**Calculated maximum shift of a host atom and gap between filled and empty levels of point defects in crystals that contain chlorine**

This table gives maximum shift of a host atom and gap between filled and empty levels for 7 point defects in crystals that contain chlorine. None of these values are measured. They come from PBE calculations carried out in VASP.

```
crystal	crystal structure	defect	max. shift of a host atom (Å)	gap between filled and empty levels (eV)
Na2Ag2BrCl3	Pmm2	Na-on-Ag antisite (next to 6 Cl), +2.4% biaxial strain in the (001) plane, cell of 32 atoms	0.076	2.284
Li2BrCl	R-3m	Br-on-Cl antisite, cell of 28 atoms	0.080	5.085
LaCl3	P6_3/m	Li interstitial, cell of 25 atoms	0.159	0.000
AgCl	rock salt	Ag interstitial, cell of 33 atoms	0.396	0.000
AlCl3	R-3c	Al interstitial, cell of 33 atoms	1.144	0.000
Ag2BrCl	R-3m	Ag interstitial, −1.5% biaxial strain in the (0001) plane, cell of 29 atoms	1.357	0.000
Ca6BiPCl6	P4/mmm	Cu interstitial, cell of 29 atoms	2.368	0.000
```

Crystals with a larger gap between filled and empty levels mostly have a smaller maximum shift of a host atom, though this is a tendency and not a strict rule. The Br-on-Cl antisite in Li2BrCl and the Na-on-Ag antisite in Na2Ag2BrCl3 go against this trend. The Br-on-Cl antisite in Li2BrCl has the larger gap between filled and empty levels of the two (5.085 eV against 2.284 eV), yet its maximum shift of a host atom (0.080 Å) is larger than that of the Na-on-Ag antisite in Na2Ag2BrCl3 (0.076 Å). The Cu interstitial in Ca6BiPCl6 has the largest maximum shift of a host atom in the table (2.368 Å), and the Na-on-Ag antisite in Na2Ag2BrCl3 the smallest (0.076 Å).